### Computed formation energy, density and volume per atom for crystals that contain arsenic

For 14 crystals that contain arsenic I have computed the formation energy, density and volume per atom with PBE, using GPAW 26.7.0. The results are collected in the table below. The mean atomic mass in the table is not a result of the calculations. It follows directly from the chemical formula. Measured volumes are usually slightly smaller than those obtained with PBE, so the densities given here are likely slightly too low. Calculations of this kind do not show whether all of these crystals can be made, and some of them exist only on paper.

| crystal | formation energy (eV/atom) | density (g/cm³) | volume per atom (Å³) | mean atomic mass (u) |
|---|---|---|---|---|
| Al4AsN3 (Amm2) | −0.746 | 3.5 | 13.3 | 28.11 |
| ScAlAs2 (P3m1) | −0.629 | 3.5 | 26.2 | 55.45 |
| BaSrIn4As4 (P-3m1) | −0.621 | 5.4 | 30.2 | 98.39 |
| LiCoAs (P4/nmm) | −0.488 | 5.4 | 14.4 | 46.93 |
| GaAlAs2 (P-4m2) | −0.413 | 4.3 | 23.8 | 61.64 |
| AlInAsP (Pmn2_1) | −0.394 | 4.2 | 24.7 | 61.92 |
| Ga5SbAs4 (Cm) | −0.299 | 5.1 | 25.1 | 77.01 |
| NiAsSe (P2_13) | −0.292 | 7.0 | 16.9 | 70.86 |
| AlGa2As2N (Imm2) | −0.269 | 4.8 | 18.9 | 55.05 |
| AlGaIn6Sb4As4 (Pm) | −0.194 | 5.2 | 31.2 | 98.27 |
| Mn2Cd2AsPI2 (P3m1) | −0.058 | 5.8 | 24.7 | 86.80 |
| In2AsP (R-3m) | −0.028 | 6.2 | 22.4 | 83.88 |
| As2Te3 (C2/m) | −0.017 | 5.8 | 30.3 | 106.53 |
| AlCuSnAs2 (Pmmm) | 0.194 | 5.0 | 23.6 | 71.82 |

On the whole, crystals with a larger volume per atom also have a higher mean atomic mass, although the rule is not without exceptions. Consider ScAlAs2 and In2AsP. The volume per atom is 26.2 Å³ for ScAlAs2 and 22.4 Å³ for In2AsP, so ScAlAs2 has the larger volume per atom. Its mean atomic mass, however, is lower: 55.45 u, as against 83.88 u.